## Computed refractive index and density of crystals that contain germanium

The table below lists the refractive index and density of 6 crystals that contain germanium, all calculated with PBEsol in VASP.

```
crystal	long-wavelength refractive index	density (g/cm³)
ZrHfSiGeO8 (I-4)	2.2	6.897
HfTiGe2O6 (I4mm)	2.5	6.063
Zr2SiGeO8 (I-4m2)	2.1	5.018
Li2GeTeO6 (R3)	1.9	4.919
La2SiGeO7 (Cm)	1.9	4.875
Y2Ge2O7 (C2/m)	1.9	4.694
```

Crystals with a higher refractive index mostly had a higher density as well. HfTiGe2O6 did not follow this tendency. Its refractive index was higher than that of ZrHfSiGeO8 (2.5 against 2.2), yet its density was lower, at 6.063 g/cm³ against 6.897 g/cm³. ZrHfSiGeO8 gave the highest density of all the crystals listed (6.897 g/cm³), and Y2Ge2O7 gave the lowest density (4.694 g/cm³).